The following 8 point defects in crystals that contain cadmium are listed with their distance to the site's neighbours and gap between filled and empty levels, as calculated with HSE06 in the unnamed program.

```
crystal      crystal structure                      defect  mean distance to neighbours (Å)  gap between filled and empty levels (eV)
Cd3Hg2SeS4               I-4m2  Zn-doped, cell of 30 atoms                            2.379                                     1.029
CdSnP2                   I-42d  Ga-doped, cell of 40 atoms                            2.385                                     0.000
Cd2SnO4                   Pbam  Al-doped, cell of 28 atoms                            1.950                                     0.342
GaCdSbSe                   R3m                    14.3% Ag                            2.683                                     0.000
CdSe                 rock salt   I-doped, cell of 32 atoms                            3.031                                     0.000
CdGeP2                   I-42d  Br-doped, cell of 32 atoms                            2.815                                     0.933
CdAg2SnSeS3                 Cm                    8.33% Cl                            2.785                                     0.000
CdS                zinc blende  Ca-doped, cell of 32 atoms                            2.691                                     2.237
```

Grouping the table shows a mean gap between filled and empty levels of 1.089 eV among the 3 crystals that contain sulfur and of 0.255 eV among the remainder. Knowing the gap between filled and empty levels of a crystal in this table says little about its distance to the site's neighbours.